**Calculated bulk modulus and elastic constant C13 of crystals of three elements**

The bulk modulus and elastic constant C13 of 9 crystals of three elements were computed with PBE+D4. CP2K was used for all runs, and the table shows the results.

```
crystal   structure  bulk modulus (GPa)  C13 (GPa)
GaInSe2       P-6m2                26.0         16
Ga2TeSe       P-6m2                31.1         16
Li4SeS         R-3m                38.2         18
InSbSe3         R3m                38.8         24
MgZnSe2         R3m                53.4         35
Al2InAs3       P3m1                65.8         35
ZnHgS2        P-4m2                66.2         59
Zn2SeS        P-4m2                70.1         58
ZnSiN2          R3m               178.5         91
```

The elastic constant C13 and the bulk modulus tend to rise together. A higher elastic constant C13 usually comes with a higher bulk modulus. ZnHgS2 and Zn2SeS go against this. ZnHgS2 has a higher elastic constant C13 (59 GPa against 58 GPa), yet its bulk modulus is lower (66.2 GPa against 70.1 GPa).